## Table of maximum atomic spin moment, density of states near the Fermi level, Fermi velocity and degree of spin polarisation near the Fermi level for crystals of two elements

We calculated the maximum atomic spin moment, density of states near the Fermi level, Fermi velocity and degree of spin polarisation near the Fermi level of 7 crystals of two elements with LDA, using VASP, and collected the results in this table. Before these calculations, all structures had been relaxed with r2SCAN.

\begin{tabular}{lrrrrr}
\hline
crystal & structure & max. spin moment of an atom (μB) & DOS within 0.2 eV of the Fermi level (states/eV per atom) & mean Fermi velocity (×10⁵ m/s) & degree of spin polarisation (\%) \\
\hline
MnPd3 & Cu3Au type & 3.77 & 1.161 & 2.86 & 6 \\
ThMn2 & I4/mmm & 2.52 & 1.691 & 2.36 & 10 \\
MnPt & P4/mmm & 3.71 & 0.625 & 4.61 & 28 \\
MnPt3 & Cu3Au type & 3.60 & 0.889 & 3.63 & 32 \\
ThFe2 & I4/mmm & 1.93 & 1.329 & 2.92 & 52 \\
GaFe & CsCl type & 0.73 & 1.294 & 2.52 & 72 \\
MnAl & CsCl type & 1.88 & 1.196 & 2.33 & 77 \\
\hline
\end{tabular}

- MnAl comes out on top for degree of spin polarisation near the Fermi level with 77 %, while MnPd3 sits at the bottom with 6 %.
- The degree of spin polarisation near the Fermi level and the maximum atomic spin moment mostly move in opposite directions, so a higher degree of spin polarisation near the Fermi level usually means a smaller maximum atomic spin moment.
- Not every pair fits. The degree of spin polarisation near the Fermi level of MnPt is higher than that of ThMn2 (28 % against 10 %), and still the maximum atomic spin moment of MnPt is larger (3.71 μB against 2.52 μB).